Longitudinal speed of sound, elastic constant C12, volume per atom and Young's modulus across crystals of two elements, calculated values

I ran PET-OMat-S calculations in UPET for 13 crystals of two elements and collected their longitudinal speed of sound, elastic constant C12, volume per atom and Young's modulus in the table below.

| crystal | structure | longitudinal speed of sound (km/s) | C12 (GPa) | volume per atom (Å³) | Young's modulus (GPa) |
|---|---|---|---|---|---|
| TaAl12 | Im-3 | 5.91 | 56 | 17.3 | 92 |
| Ni2Bi3 | P-3m1 | 2.63 | 57 | 23.1 | 27 |
| Al3Co | Cu3Au type | 7.09 | 94 | 13.6 | 161 |
| CdTe | zinc blende | 3.05 | 29 | 36.4 | 34 |
| ScBi | rock salt | 3.46 | 23 | 27.5 | 68 |
| AlMo3 | Pm-3n | 6.30 | 146 | 15.3 | 252 |
| HgTe | rock salt | 2.86 | 35 | 29.1 | 50 |
| VAu3 | Cu3Au type | 3.00 | 116 | 17.5 | 35 |
| Ti3N | P6_322 | 7.29 | 121 | 13.8 | 191 |
| Mg3Sn | P6_3/mmc | 4.15 | 35 | 22.7 | 38 |
| LiCl | rock salt | 5.36 | 22 | 17.0 | 51 |
| CoRh | P3m1 | 5.78 | 138 | 12.7 | 281 |
| GaAs | zinc blende | 4.67 | 41 | 23.8 | 95 |

The Young's modulus ranges from 27 GPa for Ni2Bi3 to 281 GPa for CoRh. Sorting the table by longitudinal speed of sound puts most crystals in a similar order by Young's modulus, so a higher longitudinal speed of sound usually means a higher Young's modulus.

Not every crystal fits. Compared with CoRh, Al3Co has a higher longitudinal speed of sound (7.09 km/s versus 5.78 km/s) but a lower Young's modulus (161 GPa versus 281 GPa). Mean Young's modulus: 168 GPa for the 3 crystals that contain aluminium, 87 GPa for the others.